## Tabulated density, maximum atomic spin moment and formation energy of crystals that contain sulfur

The table below lists the density, maximum atomic spin moment and formation energy of 7 crystals that contain sulfur, calculated with PBE in VASP.

| crystal | density (g/cm³) | max. spin moment of an atom (μB) | formation energy (eV/atom) |
|---|---|---|---|
| ErS (rock salt) | 7.664 | 2.31 | -2.13 |
| CaCoSO (Cmcm) | 3.938 | 2.12 | -1.40 |
| Zr2HfVS8 (C2/m) | 4.148 | 1.01 | -1.33 |
| DyAgS2 (R-3m) | 6.482 | 4.69 | -1.25 |
| TiV2WS8 (C2/m) | 4.439 | 0.48 | -0.75 |
| MnPbS2 (C2/m) | 6.244 | 4.26 | -0.49 |
| CoCu2SiS4 (I-42m) | 3.988 | 2.12 | -0.40 |

The density and the formation energy show no clear relation in this table. CaCoSO and CoCu2SiS4 have nearly the same density, 3.938 g/cm³ and 3.988 g/cm³, but clearly different values of formation energy, -1.40 eV/atom and -0.40 eV/atom. With -0.40 eV/atom, the formation energy of CoCu2SiS4 is the highest in the table. That of ErS, -2.13 eV/atom, is the lowest.

Measured volumes are usually slightly smaller than those from PBE, and measured densities correspondingly slightly higher.